### Data on crystals of two elements: bulk moduli

The table below gives the bulk moduli of 10 crystals of two elements, calculated with Hartree–Fock in the unnamed code. The mean atomic mass is not a calculated result but follows from the formula.

```
crystal     structure  bulk modulus (GPa)  mean atomic mass (u)
Na2S     antifluorite                  28                    26
CoSi2        fluorite                 190                    38
FeAl        CsCl type                  77                    41
ZrN         rock salt                 276                    53
RuAl        CsCl type                 226                    64
InN       zinc blende                 163                    64
PbF2         fluorite                  65                    82
PtAl2        fluorite                 131                    83
ZnTe      zinc blende                  44                    96
PdIn        CsCl type                 100                   111
```

The highest bulk modulus in the table belongs to ZrN, at 276 GPa, and the lowest to Na2S, at 28 GPa. In this table the mean atomic mass and the bulk modulus show no clear relation.